Data: band gaps of crystals of the ReO3 type

Calculated band gaps of 6 crystals of the ReO3 type are given below. Method: HSE06. Program: VASP. Before these calculations, all structures had been relaxed with PBE. Mean atomic mass: from the formula, not from the calculations.

| crystal | band gap (eV) | mean atomic mass (u) |
|---|---|---|
| WSe3 | 0.0 | 105.19 |
| WS3 | 0.0 | 70.00 |
| SbF3 | 2.5 | 44.69 |
| InF3 | 5.9 | 42.95 |
| ScF3 | 8.7 | 25.49 |
| AlF3 | 9.7 | 20.99 |

In most cases, the higher the mean atomic mass, the smaller the band gap.